### Overview of the calculated degree of spin polarisation near the Fermi level, Fermi velocity, density of states near the Fermi level and maximum atomic spin moment of crystals that contain cobalt

The table lists the calculated degree of spin polarisation near the Fermi level, Fermi velocity, density of states near the Fermi level and maximum atomic spin moment of 11 crystals that contain cobalt. All values were obtained with PBE in Quantum ESPRESSO. Structural relaxation was carried out with PBEsol before the calculations reported here.

```
crystal            degree of spin polarisation (%)  mean Fermi velocity (×10⁵ m/s)  DOS within 0.2 eV of the Fermi level (states/eV per atom)  max. spin moment of an atom (μB)
CoRh (WC type)                               16.93                            3.67                                                       1.07                               2.0
CoNiPt (P3m1)                                69.96                            3.34                                                       1.14                               1.9
CoO (P4_2/mmc)                               63.36                            1.66                                                       1.08                               0.3
Co2W (P-3m1)                                 42.21                            2.83                                                       1.32                               1.3
Fe2CoNi (Pmmm)                               54.18                            3.05                                                       0.96                               2.6
Co2NiIr (P3m1)                               22.23                            2.62                                                       1.20                               1.8
Fe2CoNi (R-3m)                               58.09                            2.51                                                       1.18                               2.4
FeCoNiPt (Pmmm)                              50.19                            3.60                                                       0.70                               2.9
MnCo2Si (Heusler)                            99.43                            5.32                                                       0.29                               2.9
CoPt (R-3m)                                  64.65                            4.05                                                       1.02                               1.9
ZnCo2Ni (P4/mmm)                             71.98                            2.40                                                       1.24                               1.5
```

Of the crystals listed, Co2W has the highest density of states near the Fermi level (1.32 states/eV per atom) and MnCo2Si the lowest density of states near the Fermi level (0.29 states/eV per atom). Where the maximum atomic spin moment is larger, the density of states near the Fermi level is mostly lower. An exception to this trend is Co2NiIr: its maximum atomic spin moment is larger than that of CoO (1.8 μB vs 0.3 μB), yet its density of states near the Fermi level is higher (1.20 states/eV per atom vs 1.08 states/eV per atom). An additional case in which the trend is not obeyed is given by Fe2CoNi (R-3m) and CoPt. Of the two, the larger maximum atomic spin moment is found for Fe2CoNi (R-3m), at 2.4 μB versus 1.9 μB, while the density of states near the Fermi level of Fe2CoNi (R-3m) is higher, at 1.18 states/eV per atom versus 1.02 states/eV per atom.